The table lists the lattice parameter a and formation energy of 8 crystals of space group P4/mmm that contain silicon, calculated with TPSS in VASP.

| crystal | a (Å) | formation energy (eV/atom) |
|---|---|---|
| Ru3WSi2 | 2.8727 | -0.505 |
| TaRu3Si2 | 2.9212 | -0.605 |
| CoIrSi2 | 2.8749 | -0.428 |
| Nb2SiN | 3.3951 | -0.150 |
| Ru3MoSi2 | 2.8768 | -0.513 |
| NbRu3Si2 | 2.9242 | -0.588 |
| CoRuSi2 | 2.8826 | -0.579 |
| CoNiSi2 | 2.7730 | -0.437 |

The table reveals no clear link between the formation energy and the lattice parameter a. Nb2SiN has the largest lattice parameter a in the table, 3.3951 Å, and CoNiSi2 the smallest, 2.7730 Å.